## Maximum atomic spin moment and formation energy of crystals that contain cobalt

The table below collects the maximum atomic spin moment and formation energy for 7 crystals that contain cobalt, computed with PBE in VASP 6.6.1. One column doesn't come from the calculations at all. The mean atomic mass follows directly from each formula.

| crystal | max. spin moment of an atom (μB) | mean atomic mass (u) | formation energy (eV/atom) |
|---|---|---|---|
| Lu6InCo2 (Immm) | 0.00 | 142.5 | -0.31 |
| LuCoGe (Pnma) | 0.00 | 102.2 | -0.69 |
| MnCoCu3Pd3 (P-4m2) | 3.90 | 78.0 | -0.05 |
| Co5Pd3 (P-6m2) | 1.85 | 76.7 | 0.07 |
| FeCo2NiB2 (Cm) | 2.07 | 42.3 | -0.24 |
| TiCrCo2B2 (P-62m) | 0.61 | 39.9 | -0.53 |
| MnCoB3 (Cmcm) | 1.75 | 29.3 | -0.33 |

On the whole, formation energy and maximum atomic spin moment go up together, in the sense that crystals whose formation energy is higher mostly have a larger maximum atomic spin moment. One exception is Lu6InCo2 against TiCrCo2B2: Lu6InCo2 has the higher formation energy (-0.31 eV/atom against -0.53 eV/atom), yet its maximum atomic spin moment is smaller, 0.00 μB against 0.61 μB.